Summary of net spin moments per atom for crystals that contain aluminium

The table below lists the net spin moments per atom of 10 crystals that contain aluminium, as calculated with PBE in CP2K 2026.2. All crystal structures had been relaxed with PBEsol before the present calculations were made. The mean atomic mass is not a calculated result. It follows directly from the chemical formula.

```
crystal      structure  mean atomic mass (u)  net moment per atom (μB)
Al2CoCu         P4/mmm                  44.1                      0.12
Al3CoNiCu           Pm                  43.7                      0.10
AlFe2B2           Cmmm                  32.1                      0.53
Al8Co3Ni5         Pmmm                  42.9                      0.10
Al8Co3Pt5         Pmmm                  85.5                      0.18
Al2FeBiO6           R3                  41.5                      0.50
Ti4Al6Co7        Im-3m                  45.1                      0.17
Mn3ZnAl5Cu3       P4mm                  46.3                      0.56
Al4CoNi3         Im-3m                  42.9                      0.13
Al2Ni9Ge        P4/mmm                  54.6                      0.15
```

From these data, no systematic connection between mean atomic mass and net spin moment per atom can be identified.